### Table of calculated lattice parameter c, elastic constant C12, transverse speed of sound and density for crystals of space group P31m that contain carbon

This section reports calculated lattice parameter c, elastic constant C12, transverse speed of sound and density for 6 crystals of space group P31m that contain carbon. All values were obtained with PET-OMAD-S as implemented in UPET.

| crystal | c (Å) | C12 (GPa) | transverse speed of sound (km/s) | density (g/cm³) |
|---|---|---|---|---|
| NbV5C3 | 4.59 | 114.29 | 3.67 | 6.36 |
| Ti5NbC3 | 4.89 | 71.14 | 3.62 | 5.19 |
| Ta5NbC3 | 4.91 | 111.20 | 2.74 | 13.99 |
| TaVCN | 5.52 | 152.58 | 4.08 | 10.87 |
| TaWCN | 5.72 | 198.09 | 3.80 | 15.42 |
| TaNbCN | 5.73 | 165.62 | 3.78 | 11.36 |

Crystals with a higher transverse speed of sound tend to have a higher elastic constant C12 as well, although the relation is not strict. Not every pair follows the trend, however. Ti5NbC3 has a higher transverse speed of sound than Ta5NbC3, with 3.62 km/s compared with 2.74 km/s, but its elastic constant C12 of 71.14 GPa is lower than the 111.20 GPa of Ta5NbC3.